The table holds the shear modulus and band gap of 10 crystals of three elements. All values are my own calculations with PBE+D3(BJ), run in the unnamed plane-wave code.

```
crystal,structure,shear modulus (GPa),band gap (eV)
Mg2BrCl3,P3m1,12.20,4.6
Sc2Br3Cl3,R3,8.52,3.0
HfTiCl8,P2,6.47,2.4
As4S3O3,C2,8.70,2.1
GeSnS4,I4_1/a,15.38,1.0
Nb2Br3Cl5,P1,8.20,0.9
ZrPtS4,C2/m,17.11,0.8
ZrHfS4,C2/m,28.03,0.7
WMoTe4,Cm,36.07,0.7
MoPI,P6_3mc,58.37,0.0
```

- The largest band gap here belongs to Mg2BrCl3, at 4.6 eV. At the other end is MoPI, with 0.0 eV.
- There is a tendency for the shear modulus to be lower in crystals whose band gap is larger, but it does not hold for every pair.
- An exception I find is Mg2BrCl3, whose band gap (4.6 eV) is larger than that of Nb2Br3Cl5 (0.9 eV) while its shear modulus (12.20 GPa) is higher than that of Nb2Br3Cl5 (8.20 GPa).
- Mean band gap: 2.7 eV over the 4 crystals that contain chlorine, 0.9 eV over the rest.

I expect these PBE+D3(BJ) band gaps to be smaller than measured ones, as is usual for this method.